Table of basal-plane Drude plasma energy, c-axis product of resistivity and mean free path and maximum atomic spin moment: crystals of space group P3m1 that contain iridium

Calculated with PBEsol in VASP, the basal-plane Drude plasma energy, c-axis product of resistivity and mean free path and maximum atomic spin moment of 6 crystals of space group P3m1 that contain iridium are collected in the table below.

```
crystal    basal-plane Drude plasma energy (eV)  c-axis product of resistivity and mean free path (×10⁻¹⁶ Ω m²)  max. spin moment of an atom (μB)
Al3CoNiIr                                  4.83                                                           10.89                               0.1
AlCoIr2                                    5.23                                                            9.62                               1.0
NiIr                                       5.97                                                            8.84                               0.1
Co2NiIr                                    6.10                                                           10.69                               1.7
Co2RhIr                                    6.50                                                            7.19                               1.7
CoIr                                       6.80                                                            8.15                               1.6
```

Al3CoNiIr has the largest c-axis product of resistivity and mean free path, 10.89 ×10⁻¹⁶ Ω m², while Co2RhIr has the smallest, 7.19 ×10⁻¹⁶ Ω m². Crystals with a higher basal-plane Drude plasma energy mostly have a smaller c-axis product of resistivity and mean free path. Co2NiIr and AlCoIr2 run against this tendency: Co2NiIr has the higher basal-plane Drude plasma energy (6.10 eV against 5.23 eV), yet its c-axis product of resistivity and mean free path is larger, 10.69 ×10⁻¹⁶ Ω m² against 9.62 ×10⁻¹⁶ Ω m². A mean c-axis product of resistivity and mean free path of 10.14 ×10⁻¹⁶ Ω m² holds for the 3 crystals that contain nickel. The remaining ones average 8.32 ×10⁻¹⁶ Ω m².